For 13 crystals of space group Cm that contain phosphorus, the band gap and volume per atom given here were calculated with r2SCAN, using the unnamed code. The column for mean atomic mass needs no calculation, since it follows from the chemical formula.

| crystal | band gap (eV) | volume per atom (Å³) | mean atomic mass (u) |
|---|---|---|---|
| In4BiSbP2 | 0.0 | 31.02 | 106 |
| GaInSbP | 0.0 | 27.30 | 84 |
| GaIn2As2P | 0.6 | 25.54 | 80 |
| TaNb2P3 | 0.0 | 15.89 | 77 |
| GaInAsP | 0.7 | 24.17 | 73 |
| Ag10P2S8ICl3 | 1.8 | 22.13 | 68 |
| Al2GaSb2P | 1.0 | 25.96 | 66 |
| Ga5InAsP5 | 0.8 | 21.69 | 58 |
| Al2In2AsP3 | 1.7 | 23.53 | 56 |
| Al2GaAs2P | 1.8 | 22.01 | 51 |
| Ga6P5N | 0.4 | 18.65 | 49 |
| Al5As4P | 1.8 | 22.39 | 47 |
| Al6SbAsP4 | 1.5 | 22.22 | 40 |

- For the 5 crystals in the table that contain aluminium, the mean band gap comes to 1.6 eV. The remaining crystals have a mean of 0.5 eV.
- Taken as a whole, the table shows a tendency for the mean atomic mass to be lower in crystals whose band gap is larger.
- For Ag10P2S8ICl3 (band gap 1.8 eV, mean atomic mass 68 u) and Ga6P5N (band gap 0.4 eV, mean atomic mass 49 u), the tendency fails: the larger band gap belongs to Ag10P2S8ICl3, yet its mean atomic mass is higher.